This entry records calculated band gap, effective hole mass and effective electron mass for 8 crystals of four elements. All values were obtained with RPBE+D3 as implemented in VASP. The crystal structures were relaxed beforehand with PBEsol. It is known that RPBE+D3 tends to give band gaps below the measured values.

\begin{tabular}{lrrrr}
\hline
crystal & structure & band gap (eV) & hole mass (mₑ) & electron mass (mₑ) \\
\hline
Al2Ga4SbAs5 & Pm & 0.316 & 0.12 & 0.040 \\
Sr4Ca4GeSn3 & Pm & 0.322 & 0.37 & 0.213 \\
Sr2Ca2GeSn & Pmn2\_1 & 0.363 & 0.37 & 0.211 \\
Sr4Ca4Ge3Sn & Pm & 0.408 & 0.40 & 0.213 \\
Na2Zn2SeC & P4mm & 0.657 & 0.81 & 0.128 \\
Al2Ga4SbP5 & Pm & 0.672 & 0.28 & 0.144 \\
MgZnSn2O6 & R3 & 2.119 & 2.06 & 0.250 \\
Mg2SiGeN4 & Pc & 3.534 & 1.71 & 0.305 \\
\hline
\end{tabular}

Crystals with a larger band gap tend to have a larger effective hole mass as well. Comparing Al2Ga4SbP5 with Sr4Ca4Ge3Sn gives a counterexample. The band gap is larger for Al2Ga4SbP5 (0.672 eV against 0.408 eV), while the effective hole mass is smaller (0.28 mₑ against 0.40 mₑ).